# Calculated band gaps of crystals that contain oxygen

Values of band gaps are given for 11 crystals that contain oxygen. They were obtained from PBEsol calculations run in Quantum ESPRESSO. Crystal structures were relaxed beforehand with r2SCAN. Mean atomic mass: computed from the formula, independent of the calculations.

| crystal | structure | band gap (eV) | mean atomic mass (u) |
|---|---|---|---|
| HfO2 | C2/m | 4.999 | 70.2 |
| Hf2SiGeO8 | I-4 | 4.610 | 48.8 |
| Y2O3 | Pbcn | 4.270 | 45.2 |
| Zr2HfTiO8 | P1 | 3.165 | 44.7 |
| KYHf2O6 | P4/mmm | 3.105 | 58.1 |
| La3NbO7 | Cmcm | 2.948 | 56.5 |
| SiGe3O8 | Immm | 2.397 | 31.2 |
| SiGe3O8 | Pmmm | 2.351 | 31.2 |
| Sr2PbO4 | Pbam | 1.479 | 63.8 |
| KSn2BiO6 | Fm-3m | 1.195 | 58.1 |
| ZrHf2NbO8 | P2 | 0.000 | 55.8 |

No crystal in the table exceeds HfO2 in band gap (4.999 eV), and none falls below ZrHf2NbO8 (0.000 eV). The data show no systematic dependence of mean atomic mass on band gap.